For 12 crystals with the zinc-blende structure, the elastic constant C44, heat capacity at 300 K and lattice thermal conductivity at 300 K were computed at the PET-OMAD-S level with UPET 0.3.1. The results are collected in the table.

| crystal | C44 (GPa) | isobaric heat capacity at 300 K (J/(K·mol of atoms)) | lattice thermal conductivity at 300 K (W/(m K)) |
|---|---|---|---|
| BN | 403 | 8.53 | 833.92 |
| AlN | 165 | 15.46 | 309.65 |
| BP | 157 | 15.13 | 448.56 |
| SnC | 106 | 18.59 | 137.10 |
| BeS | 79 | 18.19 | 203.89 |
| SiGe | 58 | 21.65 | 112.34 |
| BeTe | 48 | 20.64 | 89.32 |
| AlAs | 48 | 22.19 | 63.84 |
| InAs | 35 | 23.89 | 21.42 |
| GaSb | 35 | 23.94 | 28.18 |
| InSb | 31 | 24.17 | 13.87 |
| CdSe | 21 | 24.10 | 9.11 |

Where the lattice thermal conductivity at 300 K is higher, the elastic constant C44 is, as a rule, higher too. Against this trend, the elastic constant C44 of BP (157 GPa) is lower than that of AlN (165 GPa), even though the lattice thermal conductivity at 300 K of BP (448.56 W/(m K)) is higher than that of AlN (309.65 W/(m K)). The elastic constant C44 ranges from 21 GPa for CdSe to 403 GPa for BN.